This table contains 12 point defects in crystals that contain oxygen. For each, the maximum shift of a host atom, outward shift of the neighbours and defect formation energy were calculated with SevenNet-0 in SevenNet 0.13.0.

```
crystal       crystal structure                                                               defect  max. shift of a host atom (Å)  mean outward shift of neighbours (Å)  defect formation energy (eV)
Zr2HfTiO8                 P-42m                            O vacancy (4-fold site), cell of 23 atoms                          0.189                                −0.033                         5.746
Al2O3                      Pbcn                                         Al vacancy, cell of 39 atoms                          0.231                                 0.170                         3.074
CuRhO2                     R-3m  O vacancy, +3% biaxial strain in the (0001) plane, cell of 27 atoms                          0.416                                −0.280                         2.696
ScZrTaO6                 P4_2nm                                  Zr-on-Ta antisite, cell of 36 atoms                          0.122                                 0.099                         0.838
HfSiSn2O8                  Immm                                         Sn vacancy, cell of 23 atoms                          0.289                                 0.120                        10.125
TiO                        C2/m                           Ti vacancy (site 2 of 3), cell of 29 atoms                          0.149                                 0.095                        −4.170
Mg2Zn2CdO5                  R3m                            O vacancy (site 2 of 5), cell of 29 atoms                          0.256                                −0.012                         5.848
HfIrRu2O8                  Pmmm                           O vacancy (next to 3 Ru), cell of 23 atoms                          0.261                                 0.193                         2.729
Ti2Pb4Sb2O13               Imm2                                         Sb vacancy, cell of 41 atoms                          0.763                                 0.483                         8.955
Mg2Hf3O8                 P6_3mc                                         Hf vacancy, cell of 25 atoms                          0.910                                 0.349                        13.572
AlGaIn2O6                    R3                    Ga-on-In antisite (site 2 of 2), cell of 40 atoms                          0.165                                −0.117                        −0.564
MgZnO2                    P-6m2                                  Zn-on-Mg antisite, cell of 32 atoms                          0.049                                 0.024                         2.651
```

The Hf vacancy in Mg2Hf3O8 shows the highest defect formation energy in the table, 13.572 eV. The lowest defect formation energy, −4.170 eV, belongs to the Ti vacancy in TiO. In most cases, a larger maximum shift of a host atom goes with a higher defect formation energy.

The O vacancy in CuRhO2 and the O vacancy in Zr2HfTiO8 depart from this tendency. The maximum shift of a host atom of the O vacancy in CuRhO2 is larger (0.416 Å against 0.189 Å), but its defect formation energy is lower (2.696 eV against 5.746 eV). Averaged over the 4 crystals that contain hafnium, the defect formation energy is 8.043 eV. For the remaining crystals it is 2.416 eV.

The energies listed are for neutral defects, taking the pure elements as the source and sink of atoms.